Crystals of space group P6_3/mcm, with computed shear modulus and elastic constant C12

Calculations with MACE-MPA-0 in MACE were carried out for 8 crystals of space group P6_3/mcm, and the resulting shear modulus and elastic constant C12 are tabulated below.

| crystal | shear modulus (GPa) | C12 (GPa) |
|---|---|---|
| Nb3W2Si3 | 89.0 | 187.4 |
| Hf3W2Si3 | 97.7 | 148.0 |
| Hf3Ta2Al3 | 57.2 | 122.7 |
| Sc5PtSb3 | 40.0 | 61.2 |
| Sc5CoSb3 | 34.7 | 60.5 |
| Ca6GaN5 | 29.2 | 59.1 |
| Sr6GaN5 | 26.8 | 46.4 |
| Ba6GaN5 | 16.6 | 44.5 |

Crystals with a higher elastic constant C12 are generally found to have a higher shear modulus as well, although the trend is not followed in every case. Exceptions do occur. For Nb3W2Si3, an elastic constant C12 of 187.4 GPa is found together with a shear modulus of 89.0 GPa, and for Hf3W2Si3, an elastic constant C12 of 148.0 GPa together with a shear modulus of 97.7 GPa. Thus Nb3W2Si3 has the higher elastic constant C12, but its shear modulus is lower. For the 3 crystals that contain nitrogen, the shear modulus averages 24.2 GPa. The remaining crystals average 63.7 GPa.